This table contains 12 crystals of space group P4/mmm. Their elastic constant C33 and transverse speed of sound were computed in UPET 0.3.1 with PET-MAD-S 1.6.

| crystal | C33 (GPa) | transverse speed of sound (km/s) |
|---|---|---|
| La2MgCdAg4 | 68.5 | 0.702 |
| AgPt | 168.7 | 1.540 |
| CsRbClF | 46.9 | 1.689 |
| Zr2TiAl | 110.5 | 2.396 |
| CuPt2W | 307.6 | 2.450 |
| BaSrH4 | 66.1 | 2.887 |
| InBiN2 | 267.4 | 2.909 |
| Al5RhW2 | 295.8 | 3.068 |
| ZrHfC2 | 462.3 | 4.180 |
| YSc2P3 | 218.6 | 4.309 |
| Sc2InN3 | 332.9 | 4.810 |
| MoTeO6 | 560.2 | 5.138 |

For MoTeO6 an elastic constant C33 of 560.2 GPa was obtained, the highest in the set, and for CsRbClF one of 46.9 GPa, the lowest. A tendency is seen for the transverse speed of sound to rise with the elastic constant C33: a higher elastic constant C33 mostly goes with a higher transverse speed of sound.

One exception is given by AgPt, whose elastic constant C33 (168.7 GPa) is higher than that of BaSrH4 (66.1 GPa) while its transverse speed of sound (1.540 km/s) is lower than that of BaSrH4 (2.887 km/s). CuPt2W and YSc2P3 also depart from the tendency. Although a higher elastic constant C33 is obtained for CuPt2W (307.6 GPa, compared with 218.6 GPa for YSc2P3), its transverse speed of sound of 2.450 km/s is lower than the 4.309 km/s found for YSc2P3.